UPET 0.3.1 calculations with PET-OMat-S give the distance to the site's neighbours and change in volume per atom listed here for 7 point defects in crystals that contain oxygen.

```
crystal    crystal structure                      defect  mean distance to neighbours (Å)  change in volume (%)
MgZnO2                  P3m1  Cl-doped, cell of 48 atoms                           2.4449                  2.96
CaZrTa2O8                 C2  Nb-doped, cell of 24 atoms                           1.9251                  0.18
ZnO                 wurtzite  Mg-doped, cell of 36 atoms                           1.9894                 −0.09
BaSrZr2O6               Imm2                    16.7% Cl                           2.6692                 11.16
LiNiO2              I4_1/amd                      25% Ge                           1.9309                  1.80
Ba2ZrTiO6               P4mm   F-doped, cell of 40 atoms                           2.2834                 −0.19
ZnSnO3                   R32  Cl-doped, cell of 40 atoms                           2.5279                  4.25
```

Crystals with a larger distance to the site's neighbours mostly have a larger change in volume per atom as well. An exception: F-doped Ba2ZrTiO6 has a larger distance to the site's neighbours than Nb-doped CaZrTa2O8 (2.2834 Å against 1.9251 Å), while its change in volume per atom is smaller (−0.19 % against 0.18 %).